Below are the Young's moduli of 12 crystals that contain oxygen. These were computed, not measured. We used SevenNet-0 as run in SevenNet 0.13.0. The mean atomic mass was not a result of the calculations. It followed from the formula.

| crystal | Young's modulus (GPa) | mean atomic mass (u) |
|---|---|---|
| CuBiO3 (R-3c) | 85 | 64 |
| AlGaIn2O6 (Cm) | 97 | 42 |
| Mg2Zn2CdO5 (Cm) | 100 | 37 |
| Ti3NbO8 (C222) | 103 | 30 |
| NaLiAl2O4 (C222_1) | 106 | 18 |
| Ca6SeSO4 (P-3m1) | 108 | 35 |
| In2FeO4 (spinel) | 108 | 50 |
| Ti2MnNi3O8 (R-3m) | 143 | 32 |
| BaSrZrNbO6 (Pmmm) | 153 | 51 |
| TiTaNb2O8 (Pm) | 178 | 45 |
| BaSrHfNbO6 (Pmmm) | 185 | 59 |
| Sr2HfTiO6 (P4/mmm) | 245 | 50 |

Knowing the mean atomic mass did not help to predict the Young's modulus here. The two were not clearly related.